# Calculated density, minimum optical phonon frequency and maximum zone-centre phonon frequency without LO shift of crystals of space group Pmmm

We calculated the density, minimum optical phonon frequency and maximum zone-centre phonon frequency without LO shift of 8 crystals of space group Pmmm. The method was PET-OMAD-S, and the program was UPET. The results are in the table. We did not calculate the mean atomic mass. We read it off the chemical formula.

```
crystal,density (g/cm³),mean atomic mass (u),min. optical phonon at Γ (cm⁻¹),"max. phonon at Γ, no LO shift (cm⁻¹)"
W2SiGeTe8,7.407,124.10,-61.3,261
Hf2SiGe,10.710,114.42,82.8,320
Hf2NbMoSi4,8.587,82.27,-100.2,372
Hf2TaVSi4,9.311,87.65,-81.6,381
HfNb3Si4,7.442,71.19,-62.6,388
Ti2VWSi4,6.621,55.36,-98.2,413
Nb7MoN8,8.542,53.65,-314.6,610
HfNb7N8,9.211,58.81,-270.0,617
```

Mean atomic mass and maximum zone-centre phonon frequency without LO shift tended to move in opposite directions. A higher mean atomic mass usually came with a lower maximum zone-centre phonon frequency without LO shift. Compare Hf2TaVSi4 with Hf2NbMoSi4. The mean atomic mass of Hf2TaVSi4 was 87.65 u, that of Hf2NbMoSi4 was 82.27 u. The maximum zone-centre phonon frequency without LO shift came to 381 cm⁻¹ and 372 cm⁻¹. So the maximum zone-centre phonon frequency without LO shift of Hf2TaVSi4 was higher, against the tendency.

The 4 crystals that contain niobium had a mean maximum zone-centre phonon frequency without LO shift of 497 cm⁻¹. The others averaged 344 cm⁻¹. Of all the crystals, HfNb7N8 reached the highest maximum zone-centre phonon frequency without LO shift: 617 cm⁻¹. W2SiGeTe8 had the lowest maximum zone-centre phonon frequency without LO shift: 261 cm⁻¹.

Some frequencies in the table were negative. By convention, these marked imaginary modes. Such modes showed that this form of the structure was not stable. A calculation of this kind says nothing on whether a crystal can be made. Some of these are known only on paper.